# Worked example: change in volume per atom, maximum gap near the Fermi level and distance to the site's neighbours of point defects in crystals that contain zinc

Below are 11 point defects in crystals that contain zinc. For each one the change in volume per atom, maximum gap near the Fermi level and distance to the site's neighbours were calculated with r2SCAN, using the unnamed plane-wave code.

| crystal | crystal structure | defect | change in volume (%) | max. gap near the Fermi level (eV) | mean distance to neighbours (Å) |
|---|---|---|---|---|---|
| ZnGaNO | Pca2_1 | Se-doped, cell of 32 atoms | 5.670 | 1.542 | 2.3729 |
| Mg2ZnO3 | P-3m1 | Cd-doped, cell of 36 atoms | 2.230 | 2.519 | 2.2158 |
| ZnGeO3 | Pnma | Cd-doped, cell of 40 atoms | 1.538 | 2.594 | 2.2027 |
| Zn3P2 | P4_2/nmc | Cd-doped, cell of 40 atoms | 1.386 | 0.653 | 2.5965 |
| ZnTe | zinc blende | 6.25% Ga | 1.325 | 1.359 | 2.7763 |
| Mg3ZnO4 | Cmmm | Al-doped, cell of 48 atoms | 0.996 | 3.988 | 1.9790 |
| Mg2Zn3CdO6 | P3m1 | 8.33% Ga | 0.608 | 1.603 | 2.0438 |
| ZnS | P6_3mc | Mo-doped, cell of 48 atoms | 0.357 | 1.643 | 2.3475 |
| Zn3Hg2S5 | R3m | P-doped, cell of 30 atoms | -0.144 | 0.765 | 2.3217 |
| ZnIn2Se4 | I-4 | 25% Cd, +0.75% biaxial strain in the (001) plane | -0.563 | 1.491 | 2.6351 |
| Mg5ZnO6 | Amm2 | 10% Li | -1.064 | 3.293 | 2.0806 |

Sort the crystals by distance to the site's neighbours. The maximum gap near the Fermi level then mostly falls. So a larger distance to the site's neighbours tends to mean a smaller maximum gap near the Fermi level. The trend has exceptions. One is Se-doped ZnGaNO. Its distance to the site's neighbours is 2.3729 Å, above the 2.3217 Å of P-doped Zn3Hg2S5. But its maximum gap near the Fermi level, 1.542 eV, is larger than the 0.765 eV of P-doped Zn3Hg2S5. Compare Cd-doped Mg2ZnO3 and Mg2Zn3CdO6 with 8.33% Ga as well. The distance to the site's neighbours is 2.2158 Å for Cd-doped Mg2ZnO3 and 2.0438 Å for Mg2Zn3CdO6 with 8.33% Ga. The larger distance to the site's neighbours thus belongs to Cd-doped Mg2ZnO3. Even so, the maximum gap near the Fermi level of Cd-doped Mg2ZnO3 (2.519 eV) is larger than that of Mg2Zn3CdO6 with 8.33% Ga (1.603 eV).